Below you find the Fermi velocity and mean nearest-neighbour distance of 8 crystals of space group I4/mmm. None of these values were measured. They were calculated with LDA in SIESTA. The column with the mean atomic mass needs no calculation. You can get it from the formula alone.

| crystal | mean atomic mass (u) | mean Fermi velocity (×10⁵ m/s) | mean nearest-neighbour distance (Å) |
|---|---|---|---|
| GaSe | 74 | 4.529 | 2.5056 |
| SrN2 | 39 | 5.414 | 1.6694 |
| Ga | 70 | 16.663 | 2.8780 |
| AlNi2 | 48 | 3.909 | 2.4035 |
| AlAu2 | 140 | 11.821 | 2.7085 |
| Re2W | 185 | 6.709 | 2.6661 |
| HfAl3 | 65 | 6.548 | 2.7389 |
| V2Ga | 57 | 2.723 | 2.5341 |

- The Fermi velocity is highest for Ga. Its value is 16.663 ×10⁵ m/s. The Fermi velocity is lowest for V2Ga. Its value is 2.723 ×10⁵ m/s.
- A pattern appears when we sort by mean nearest-neighbour distance. As the mean nearest-neighbour distance becomes larger, the Fermi velocity mostly becomes higher. Some crystals may break the pattern.
- Not every crystal follows this trend. Compare V2Ga with SrN2. V2Ga has the larger mean nearest-neighbour distance of the two, 2.5341 Å against 1.6694 Å. Yet its Fermi velocity is lower, 2.723 ×10⁵ m/s against 5.414 ×10⁵ m/s.